This table holds calculated values of the mean nearest-neighbour distance and density for 10 crystals that contain oxygen, obtained with SevenNet-l3i5 in SevenNet 0.13.0.

```
crystal     structure  mean nearest-neighbour distance (Å)  density (g/cm³)
AlSbO4         P3_221                                1.787            3.657
Si6GeSnO16       Immm                                1.801            4.876
TaGeSn2O8        Pmm2                                1.998            7.320
NbBiO4          P-4m2                                2.139            8.002
Cd2SnO4          Imma                                2.146            6.592
SbO2           rutile                                2.154            6.114
GdScO3           P3m1                                2.182            6.392
Cd2HgO3            Cm                                2.226            7.477
Sr3ZrSn2O9      P-3m1                                2.227            5.743
BaSrO2         P4/mmm                                2.716            5.317
```

NbBiO4 has the highest density in the table, 8.002 g/cm³, and AlSbO4 has the lowest, 3.657 g/cm³. The table shows no clear relation between the mean nearest-neighbour distance and the density. NbBiO4 and SbO2 have nearly the same mean nearest-neighbour distance, 2.139 Å and 2.154 Å, but their density differs clearly: 8.002 g/cm³ against 6.114 g/cm³.